## Calculated values of outward shift of the neighbours, maximum shift of a host atom, density of states near the Fermi level and defect formation energy for point defects in crystals that contain titanium

The following table holds the outward shift of the neighbours, maximum shift of a host atom, density of states near the Fermi level and defect formation energy of 7 point defects in crystals that contain titanium. Each value was obtained from an r2SCAN calculation in the unnamed plane-wave code.

| crystal | crystal structure | defect | mean outward shift of neighbours (Å) | max. shift of a host atom (Å) | DOS within 0.4 eV of the Fermi level (states/eV per atom) | defect formation energy (eV) |
|---|---|---|---|---|---|---|
| Hf2Ti3N5 | I4/mmm | N vacancy (next to 1 Hf and 5 Ti), cell of 49 atoms | 0.078 | 0.10 | 0.38 | 3.0 |
| HfTi2CN2 | Imm2 | Hf vacancy, cell of 29 atoms | 0.064 | 0.15 | 0.27 | 4.7 |
| TiTaSi4 | F222 | Si-on-Ta antisite, cell of 48 atoms | 0.007 | 0.08 | 0.32 | 5.1 |
| TiB2 | P6/mmm | Ti vacancy, cell of 23 atoms | -0.001 | 0.01 | 0.18 | 2.2 |
| TiTaC2 | R-3m | Ti-on-Ta antisite, cell of 28 atoms | -0.013 | 0.02 | 0.27 | -0.7 |
| TiAl6Mo | C2/m | Al vacancy (next to 8 Al, 3 Mo and 1 Ti), cell of 23 atoms | -0.050 | 0.21 | 0.38 | 2.2 |
| TiVSi2 | Pmmm | Ti vacancy, cell of 31 atoms | -0.077 | 0.13 | 0.63 | 2.2 |

Of all crystals in the table, the Si-on-Ta antisite in TiTaSi4 has the highest defect formation energy, at 5.1 eV. The lowest defect formation energy belongs to the Ti-on-Ta antisite in TiTaC2, at -0.7 eV. The outward shift of the neighbours and the defect formation energy mostly rise together in this table. The N vacancy in Hf2Ti3N5 and the Si-on-Ta antisite in TiTaSi4 form an exception. The outward shift of the neighbours of the N vacancy in Hf2Ti3N5 (0.078 Å) is larger than that of the Si-on-Ta antisite in TiTaSi4 (0.007 Å). Even so, the defect formation energy of the N vacancy in Hf2Ti3N5 (3.0 eV) is lower than that of the Si-on-Ta antisite in TiTaSi4 (5.1 eV).

The defect energies are for neutral defects. They assume that atoms are exchanged with the pure elements.